The table below lists the mean nearest-neighbour distance and density of states near the Fermi level of 8 crystals of two elements, calculated with TM in VASP. The column with the mean atomic mass is derived from the formula, not from the calculated results.

```
crystal           mean nearest-neighbour distance (Å)  mean atomic mass (u)  DOS within 0.2 eV of the Fermi level (states/eV per atom)
ScAl2 (P6/mmm)                                  2.714                  33.0                                                        0.4
BP (NiAs type)                                  2.149                  20.9                                                        0.3
Cr2Al (I4/mmm)                                  2.434                  43.7                                                        0.8
LiO (rock salt)                                 2.000                  11.5                                                        1.2
VPt (Pmma)                                      2.664                 123.0                                                        1.0
PtSn (NiAs type)                                2.728                 156.9                                                        0.4
PtW3 (Pm-3n)                                    2.575                 186.7                                                        0.9
Sn7C (P-43m)                                    2.489                 105.4                                                        0.3
```

On the whole, mean atomic mass increases along with mean nearest-neighbour distance: where the mean nearest-neighbour distance is larger, the mean atomic mass is usually higher too. Exceptions exist, such as ScAl2 compared with PtW3. The mean nearest-neighbour distance of ScAl2 (2.714 Å) is larger than that of PtW3 (2.575 Å), but its mean atomic mass (33.0 u) is lower than 186.7 u. Of all entries, PtSn has the largest mean nearest-neighbour distance, at 2.728 Å, while LiO has the smallest mean nearest-neighbour distance, at 2.000 Å.